Using VASP with PBE, transverse speed of sound, elastic constant C12, electronic permittivity and elastic constant C33 were calculated for 12 crystals that contain oxygen. The table gives the results. These calculations say nothing about whether every crystal here can be made. Several may exist only on paper.

```
crystal,transverse speed of sound (km/s),C12 (GPa),electronic relative permittivity,C33 (GPa)
Cs3NbO8 (I-42m),1.52,17,2.84,30.6
Ca2SiCO6 (R32),3.36,57,2.85,77.9
LaYO3 (P3m1),2.26,131,4.61,141.1
RbAlGeO4 (P6_3),2.96,30,2.65,164.4
AlAsO3 (R3m),3.13,107,3.95,165.3
ScIn3O6 (R3),3.19,136,4.87,211.4
NaLiTa2O4 (P-3m1),3.39,107,7.55,249.0
Ca2ZrPbO6 (P4/mmm),3.49,121,4.93,269.3
ScGa3O6 (R3),3.77,156,4.59,284.3
BaSr2Ti3O9 (P-3m1),4.49,96,6.48,316.0
LaLuGa2O6 (P4/mmm),3.35,126,4.97,317.5
MgGeO3 (R32),4.48,121,3.87,335.0
```

Of all entries, BaSr2Ti3O9 has the highest transverse speed of sound (4.49 km/s) and Cs3NbO8 the lowest (1.52 km/s). The elastic constant C33 mostly follows the transverse speed of sound: the higher the one, the higher the other, with some exceptions. Not every pair fits. Ca2SiCO6 has 3.36 km/s for the transverse speed of sound and AlAsO3 has 3.13 km/s, but the elastic constant C33 of Ca2SiCO6 (77.9 GPa) is lower than that of AlAsO3 (165.3 GPa). Likewise for Ca2ZrPbO6 against LaLuGa2O6: the transverse speed of sound of Ca2ZrPbO6 is higher, 3.49 km/s against 3.35 km/s, yet its elastic constant C33 is lower, 269.3 GPa against 317.5 GPa. Similar transverse speed of sound, different elastic constant C33: Ca2SiCO6 has 3.36 km/s and 77.9 GPa, LaLuGa2O6 has 3.35 km/s and 317.5 GPa.